Crystals of three elements: mean nearest-neighbour distance, minimum direct gap and density

For 12 crystals of three elements, we compute the mean nearest-neighbour distance, minimum direct gap and density with r2SCAN-L, using VASP, and collect the results in the table below. The formula of each crystal fixes its mean atomic mass, so this column is not a result of the calculations.

| crystal | mean nearest-neighbour distance (Å) | minimum direct gap (eV) | mean atomic mass (u) | density (g/cm³) |
|---|---|---|---|---|
| CaTiF6 (Fm-3m) | 1.92 | 4.8 | 25.24 | 2.40 |
| CaZrF6 (Fm-3m) | 2.05 | 7.1 | 30.66 | 2.63 |
| CaSnF6 (Fm-3m) | 2.01 | 6.0 | 34.10 | 3.02 |
| Ca2SeS (R-3m) | 2.88 | 3.2 | 47.80 | 3.27 |
| CaHfF6 (Fm-3m) | 2.03 | 7.7 | 41.57 | 3.63 |
| Sc2ZnO4 (R3m) | 2.02 | 3.2 | 31.33 | 4.22 |
| LaSc3N4 (P-43m) | 2.16 | 2.2 | 41.23 | 4.25 |
| Sc2CdO4 (R3m) | 2.09 | 2.4 | 38.05 | 4.72 |
| MgHgTe2 (I-42d) | 2.80 | 1.1 | 120.02 | 5.74 |
| SrSnO3 (cubic perovskite) | 2.21 | 2.5 | 50.87 | 6.24 |
| TiGaAu (half-Heusler) | 2.63 | 1.0 | 104.85 | 9.32 |
| HfGaAu (half-Heusler) | 2.70 | 1.0 | 148.39 | 12.21 |

Most crystals follow one pattern here: the higher the density, the smaller the minimum direct gap. Compared with CaTiF6, CaHfF6 goes against the trend. It has a higher density, 3.63 g/cm³ instead of 2.40 g/cm³, and still its minimum direct gap of 7.7 eV is larger than the 4.8 eV of CaTiF6. We find a further exception in SrSnO3 and LaSc3N4. Although SrSnO3 has the higher density (6.24 g/cm³ for SrSnO3, 4.25 g/cm³ for LaSc3N4), its minimum direct gap of 2.5 eV is larger than the 2.2 eV of LaSc3N4. If we split the table, the 4 crystals that contain fluorine reach a mean minimum direct gap of 6.4 eV, and the rest reach 2.1 eV.